The table lists change in volume per atom and distance to the site's neighbours for 8 point defects in crystals that contain oxygen. All values were calculated at the PBEsol level with Quantum ESPRESSO 7.5.

| crystal | crystal structure | defect | change in volume (%) | mean distance to neighbours (Å) |
|---|---|---|---|---|
| K3GaO3 | C2/m | Sr-doped, cell of 28 atoms | 1.96 | 2.61 |
| NaNO3 | R-3c | 8.33% F | 2.92 | 2.07 |
| CO2 | P4_12_12 | 12.5% B | 2.55 | 1.46 |
| GeO2 | Pbcn | Ag-doped, cell of 24 atoms | 3.32 | 2.04 |
| Li3NbO4 | I-43m | P-doped, cell of 32 atoms | 5.96 | 2.43 |
| Sr2ZrTiO6 | I4/m | Ba-doped, cell of 30 atoms | 1.28 | 2.86 |
| Ag2O | Pn-3m | F-doped, cell of 24 atoms | 3.02 | 2.20 |
| BaTiO3 | R3m | V-doped, cell of 35 atoms | −1.38 | 1.86 |

Sorting by change in volume per atom does not bring any clear order into the distance to the site's neighbours. Of all entries, Ba-doped Sr2ZrTiO6 has the largest distance to the site's neighbours, 2.86 Å. CO2 with 12.5% B has the smallest one, 1.46 Å.